## Formation energy, density and volume per atom of crystals that contain tantalum

Below are formation energy, density and volume per atom for 10 crystals that contain tantalum. All numbers come from HSE06 calculations run in the unnamed code.

| crystal | formation energy (eV/atom) | density (g/cm³) | volume per atom (Å³) |
|---|---|---|---|
| TaZn2N3 (Cmc2_1) | -0.58 | 7.707 | 12.703 |
| LaTaO4 (Cmc2_1) | -3.36 | 7.758 | 13.693 |
| Mg2TaO3 (P-3m1) | -2.31 | 7.960 | 9.651 |
| TaNbMo2As8 (Pm) | -0.47 | 8.578 | 17.183 |
| TaNbAl10Pt4 (Cmmm) | -0.72 | 9.014 | 15.244 |
| Ta4Al3 (P6/mmm) | -0.27 | 11.541 | 16.541 |
| Ta2NbRuN4 (Pmm2) | -0.73 | 11.954 | 10.625 |
| TaNbN2 (Pbcm) | -1.24 | 11.962 | 10.476 |
| Hf3TaSiC (Aem2) | -0.44 | 13.065 | 16.025 |
| ZrTa8Nb (P-1) | 0.06 | 14.629 | 18.522 |

The volume per atom mostly follows the formation energy: the higher the one, the larger the other, with some exceptions. Ta2NbRuN4 and LaTaO4 go against this: Ta2NbRuN4 has the higher formation energy (-0.73 eV/atom against -3.36 eV/atom), yet its volume per atom is smaller, 10.625 Å³ against 13.693 Å³. Of all entries, ZrTa8Nb has the largest volume per atom (18.522 Å³) and Mg2TaO3 the smallest (9.651 Å³).